Calculated density, mean nearest-neighbour distance and lattice parameter b of crystals of space group Pnma that contain nickel

Each of the 12 crystals of space group Pnma that contain nickel in the table has its density, mean nearest-neighbour distance and lattice parameter b from a calculation with PET-OMAD-S, run in UPET.

| crystal | density (g/cm³) | mean nearest-neighbour distance (Å) | b (Å) |
|---|---|---|---|
| TiNiGe | 7.35 | 2.424 | 3.70 |
| YAl3Ni | 4.44 | 2.521 | 4.00 |
| HfNiSi | 10.28 | 2.448 | 3.75 |
| TiNiSi | 5.82 | 2.377 | 3.62 |
| YNi | 6.33 | 2.655 | 4.08 |
| Ni4B3 | 7.78 | 1.987 | 2.99 |
| NiB | 7.35 | 1.944 | 2.96 |
| NiGe | 8.32 | 2.327 | 3.46 |
| ZrNi | 7.74 | 2.624 | 4.13 |
| ZrNiSi | 6.75 | 2.460 | 3.77 |
| Ni2Si | 7.57 | 2.303 | 3.69 |
| NiSi | 6.09 | 2.266 | 3.36 |

As a rule, though not without exceptions, a larger mean nearest-neighbour distance goes with a larger lattice parameter b in this table. The tendency does not hold for TiNiSi and Ni2Si. The mean nearest-neighbour distance of TiNiSi is larger (2.377 Å against 2.303 Å), but its lattice parameter b is smaller (3.62 Å against 3.69 Å). The series TiNiSi 3.62 Å, ZrNiSi 3.77 Å, HfNiSi 3.75 Å replaces one element by the next one down its group. The lattice parameter b does not change in one direction along it.